For 12 point defects in crystals that contain aluminium, we calculated gap between filled and empty levels and maximum atomic spin moment with PBE0 as implemented in VASP 6.6.1, and the results are collected below. Before these calculations, the crystal structures were relaxed with a different method, r2SCAN.

| crystal | crystal structure | defect | gap between filled and empty levels (eV) | max. spin moment of an atom (μB) |
|---|---|---|---|---|
| AlGa2In3P6 | P3m1 | P vacancy (site 5 of 6), cell of 35 atoms | 0.00 | 0.17 |
| Al4InAs2P3 | R3m | P vacancy (next to 3 Al and 1 In), cell of 29 atoms | 0.00 | 0.09 |
| Al4GaInAs6 | C222 | Sn-doped, cell of 24 atoms | 0.00 | 0.35 |
| AlCuCl4 | P-42c | Cu vacancy, cell of 23 atoms | 0.00 | 0.35 |
| Al4BAs5 | R3m | Ti-doped, cell of 30 atoms | 0.38 | 0.68 |
| AlAgTe2 | I-42d | Ge-doped, cell of 40 atoms | 1.10 | 0.11 |
| AlGa4InP6 | P3m1 | Fe-doped, cell of 36 atoms | 1.56 | 3.74 |
| ScAlO3 | R32 | Ge-doped, cell of 40 atoms | 1.90 | 0.35 |
| GaAlN2 | P3m1 | Mn-doped, cell of 48 atoms | 1.98 | 3.68 |
| AlIn2N3 | P3m1 | In vacancy (site 2 of 2), cell of 23 atoms | 2.00 | 0.59 |
| KAlSiO4 | P6_3 | Fe-doped, cell of 42 atoms | 2.10 | 3.45 |
| Sc3Al3WO12 | R3 | Al vacancy, cell of 37 atoms | 3.76 | 0.70 |

There is a clear tendency in the table for a larger maximum atomic spin moment to come with a larger gap between filled and empty levels. The tendency does not hold for Sn-doped Al4GaInAs6 compared with Ge-doped AlAgTe2. Although the maximum atomic spin moment of Sn-doped Al4GaInAs6 is larger, at 0.35 μB against 0.11 μB, its gap between filled and empty levels of 0.00 eV is smaller than the 1.10 eV of Ge-doped AlAgTe2. A mean gap between filled and empty levels of 2.59 eV holds for the 3 crystals that contain oxygen, while the rest average 0.78 eV.